## Computed mean nearest-neighbour distance, density and density of states near the Fermi level across crystals of space group Pm-3n

For 9 crystals of space group Pm-3n, I calculated mean nearest-neighbour distance, density and density of states near the Fermi level with MS2 in VASP, and the table collects them. Mean atomic masses are taken from the formulas rather than calculated.

| crystal | mean nearest-neighbour distance (Å) | density (g/cm³) | mean atomic mass (u) | DOS within 0.2 eV of the Fermi level (states/eV per atom) |
|---|---|---|---|---|
| V3Ga | 2.44 | 6.929 | 55.6 | 1.69 |
| V3Ge | 2.43 | 7.099 | 56.4 | 1.32 |
| Ta3Pt | 2.64 | 18.156 | 184.5 | 1.16 |
| V3Pb | 2.56 | 9.749 | 90.0 | 1.23 |
| Ta3Ir | 2.63 | 18.297 | 183.8 | 0.42 |
| Nb3Ga | 2.66 | 8.398 | 87.1 | 1.46 |
| V3Sn | 2.54 | 7.546 | 67.9 | 1.27 |
| Ta3Pd | 2.64 | 15.934 | 162.3 | 1.05 |
| Ta3Rh | 2.63 | 16.069 | 161.4 | 0.49 |

The largest mean nearest-neighbour distance in the table belongs to Nb3Ga at 2.66 Å, and the smallest to V3Ge at 2.43 Å. Crystals with a larger mean nearest-neighbour distance mostly have a higher mean atomic mass as well, though not in every case. Not every crystal follows the trend. For Nb3Ga the mean nearest-neighbour distance is 2.66 Å, larger than the 2.63 Å of Ta3Ir, and still its mean atomic mass (87.1 u) is lower than that of Ta3Ir (183.8 u). In the series V3Ge 2.43 Å, V3Sn 2.54 Å, V3Pb 2.56 Å, each step down the group increases the mean nearest-neighbour distance.